### Calculated elastic constant C11 and shear modulus: crystals of space group R-3c

Here you find 16 crystals of space group R-3c. For each of them, the elastic constant C11 and shear modulus were calculated with PBEsol in VASP, and the table shows the results.

| crystal | C11 (GPa) | shear modulus (GPa) |
|---|---|---|
| NaS3N | 59.65 | 9 |
| Ca4PdSe6 | 65.19 | 12 |
| Ca4PdS6 | 84.33 | 23 |
| LuBSe3 | 111.55 | 24 |
| Al2Te3 | 98.32 | 26 |
| Ga2S3 | 154.56 | 31 |
| AlCl3 | 75.04 | 34 |
| ZnGeO3 | 238.59 | 37 |
| NbCuO3 | 348.69 | 43 |
| Al2S3 | 183.21 | 56 |
| AlInO3 | 328.92 | 76 |
| Ti2O3 | 353.42 | 89 |
| LiWO3 | 274.53 | 92 |
| CdGeO3 | 362.62 | 93 |
| Ga2O3 | 383.18 | 95 |
| SO3 | 395.94 | 210 |

Of all crystals in the table, SO3 has the highest shear modulus (210 GPa), and NaS3N has the lowest shear modulus (9 GPa). Crystals with a higher elastic constant C11 tend to have a higher shear modulus as well. LuBSe3 and AlCl3 go against this tendency. The elastic constant C11 is 111.55 GPa for LuBSe3 and 75.04 GPa for AlCl3, so it is higher for LuBSe3, but the shear modulus of LuBSe3 is lower: 24 GPa compared with 34 GPa. If you split the table into the 8 crystals that contain oxygen and the rest, the mean shear modulus is 92 GPa for the first group and 27 GPa for the second.